A computational survey of formation energy, density and mean nearest-neighbour distance in crystals of four elements

Using VASP at the PBE+D3(BJ) level, we have calculated the formation energy, density and mean nearest-neighbour distance of 13 crystals of four elements. The results are collected in the table below.

\begin{tabular}{lrrrr}
\hline
crystal & structure & formation energy (eV/atom) & density (g/cm³) & mean nearest-neighbour distance (Å) \\
\hline
TaWAs2Cl2 & P-6m2 & -0.064 & 8.8 & 2.6262 \\
ZrW3Se4S4 & P-6m2 & -0.814 & 7.7 & 2.5116 \\
Bi5AsTe5Se4 & P3m1 & -0.244 & 7.7 & 2.9657 \\
WMoSeS3 & Cm & -0.885 & 7.0 & 2.4214 \\
TaNbW2S8 & P1 & -1.054 & 7.0 & 2.4198 \\
Hf2Sn2Te5S3 & Pm & -0.641 & 6.5 & 2.6859 \\
Nb2Sn2Se5S3 & P3m1 & -0.518 & 5.8 & 2.6117 \\
ZrSn3Se6S2 & P3m1 & -0.663 & 5.5 & 2.6734 \\
In2B4AsN5 & P3m1 & -0.248 & 5.0 & 1.7818 \\
Ti2Mo2SeS7 & P3m1 & -1.080 & 4.5 & 2.4179 \\
TiVMo2S8 & P-6m2 & -1.057 & 4.4 & 2.3888 \\
ZnFeAsCl & Cm & -0.032 & 4.3 & 2.3784 \\
Ga4AsPN2 & Imm2 & 0.539 & 4.3 & 2.1139 \\
\hline
\end{tabular}

On the whole, the data show a positive tendency, with a higher density mostly found alongside a larger mean nearest-neighbour distance. One exception is Hf2Sn2Te5S3 relative to ZrW3Se4S4. The mean nearest-neighbour distance is 2.6859 Å for Hf2Sn2Te5S3 and 2.5116 Å for ZrW3Se4S4, but the density of Hf2Sn2Te5S3, 6.5 g/cm³, is lower than the 7.7 g/cm³ of ZrW3Se4S4. Comparing TaNbW2S8 with TiVMo2S8, the mean nearest-neighbour distance is almost unchanged (2.4198 Å and 2.3888 Å), yet the density separates them clearly, with 7.0 g/cm³ and 4.4 g/cm³.

Calculations of this kind do not establish whether all of these crystals can be synthesised, and some exist only on paper.